# Work function and density of states near the Fermi level in films with (001) faces

For 6 films with (001) faces, the work function and density of states near the Fermi level given below were calculated with RPBE, using Quantum ESPRESSO. The structures used here had been relaxed previously with a separate method, PBEsol.

```
crystal      crystal structure    film  work function (eV)  DOS within 0.2 eV of the Fermi level (states/eV per atom)
Pt(001)                    fcc   9.8 Å                5.49                                                       1.74
TiN(001)             rock salt  16.8 Å                2.70                                                       0.42
NiSi(001)                 Pnma   5.5 Å                4.16                                                       0.58
PtSi(001)                 Pnma   5.9 Å                4.64                                                       0.51
Ta2C(001)                 Pbcn  10.7 Å                3.44                                                       0.50
Ti3CN2(001)             I4/mmm  12.7 Å                2.73                                                       0.36
```

The density of states near the Fermi level ranges from 0.36 states/eV per atom for Ti3CN2(001) to 1.74 states/eV per atom for Pt(001). In general, the density of states near the Fermi level is higher where the work function is larger. Although PtSi(001) has a larger work function than NiSi(001) (4.64 eV and 4.16 eV), its density of states near the Fermi level of 0.51 states/eV per atom is lower than the 0.58 states/eV per atom of NiSi(001).